Below are 10 crystals of three elements. Their density and volume per atom were computed at the PBE level with GPAW 26.7.0. The mean atomic masses require no calculation. They are taken from the formulas.

| crystal | density (g/cm³) | mean atomic mass (u) | volume per atom (Å³) |
|---|---|---|---|
| Hg4Te3S (P-43m) | 7.4 | 152 | 34.128 |
| Ta2NbSi6 (C222) | 7.8 | 69 | 14.713 |
| Hf3VSi8 (C222) | 7.3 | 68 | 15.440 |
| Hf3TiO8 (P2/m) | 8.0 | 59 | 12.330 |
| Ti2TaC3 (Immm) | 8.2 | 52 | 10.564 |
| ZrV3Si4 (Pm) | 5.1 | 45 | 14.480 |
| ScInO3 (P6_3/mmc) | 5.3 | 42 | 13.133 |
| BaHfH6 (R-3m) | 7.2 | 40 | 9.251 |
| SnSiO4 (R-3m) | 2.5 | 35 | 22.883 |
| LiAlS2 (R3m) | 2.0 | 25 | 20.266 |

Compare any two crystals in the table. In most cases, the one with the higher density also has the higher mean atomic mass. An example against the trend is Ti2TaC3 compared with Hg4Te3S. With 8.2 g/cm³ against 7.4 g/cm³, Ti2TaC3 has the higher density. Its mean atomic mass, however, is lower: 52 u against 152 u. The atoms of Hg4Te3S are heavier than those of Ti2TaC3. Even so, Hg4Te3S is less dense. Its atoms take up more room, 34.128 Å³ per atom against 10.564 Å³. Density is mean atomic mass divided by volume per atom, and here the volume wins. Next, compare BaHfH6 with ZrV3Si4. This comparison also goes against the tendency. The density is 7.2 g/cm³ for BaHfH6 and 5.1 g/cm³ for ZrV3Si4, so the density of BaHfH6 is higher. The mean atomic mass is 40 u for BaHfH6 and 45 u for ZrV3Si4. Thus the mean atomic mass of BaHfH6 is lower than that of ZrV3Si4. Here ZrV3Si4 has heavier atoms than BaHfH6. One might therefore expect ZrV3Si4 to be denser. But its atoms occupy 14.480 Å³ each, against 9.251 Å³ for BaHfH6. The extra volume more than offsets the extra mass. For Ti2TaC3 the density is 8.2 g/cm³, the highest value in the table. For LiAlS2 it is 2.0 g/cm³, the lowest value. Some crystals here contain hafnium, namely 3 of them. Their density averages 7.5 g/cm³. The rest average 5.5 g/cm³. The density hardly separates Hg4Te3S from Hf3VSi8: 7.4 g/cm³ against 7.3 g/cm³. The mean atomic mass separates them clearly: 152 u against 68 u.